Density of states near the Fermi level, volume per atom and maximum zone-centre phonon frequency without LO shift of crystals that contain tantalum

Using SIESTA, I obtained the density of states near the Fermi level, volume per atom and maximum zone-centre phonon frequency without LO shift of 9 crystals that contain tantalum at the vdW-DF-C09 level. These calculated values are listed in the table. I obtained the mean atomic mass from the chemical formula alone, not from the calculations.

| crystal | structure | DOS within 0.2 eV of the Fermi level (states/eV per atom) | volume per atom (Å³) | max. phonon at Γ, no LO shift (cm⁻¹) | mean atomic mass (u) |
|---|---|---|---|---|---|
| TaNbN2 | P-6m2 | 0.076 | 10.735 | 663 | 75.47 |
| Ta2RuRe | Heusler | 0.655 | 15.805 | 193 | 162.29 |
| TaIr3 | Cu3Au type | 0.367 | 14.739 | 182 | 189.40 |
| TaSe2 | P6_3/mmc | 0.838 | 21.835 | 263 | 112.96 |
| TaP | WC type | 0.153 | 15.633 | 368 | 105.96 |
| TaAlRu2 | P4/mmm | 0.230 | 14.549 | 366 | 102.52 |
| TaTe2 | P6_3/mmc | 0.938 | 26.564 | 217 | 145.38 |
| Ba2TaRuO6 | Fm-3m | 0.394 | 13.145 | 788 | 65.27 |
| TaAl3 | I4/mmm | 0.155 | 15.764 | 366 | 65.47 |

I find the highest maximum zone-centre phonon frequency without LO shift for Ba2TaRuO6 (788 cm⁻¹) and the lowest maximum zone-centre phonon frequency without LO shift for TaIr3 (182 cm⁻¹). On the whole, the maximum zone-centre phonon frequency without LO shift falls as the mean atomic mass rises: where the mean atomic mass is higher, the maximum zone-centre phonon frequency without LO shift is mostly lower. I find a departure from this tendency in TaP and TaAl3. The mean atomic mass is 105.96 u for TaP and 65.47 u for TaAl3, so it is higher for TaP, yet the maximum zone-centre phonon frequency without LO shift of TaP, 368 cm⁻¹, is higher than the 366 cm⁻¹ of TaAl3.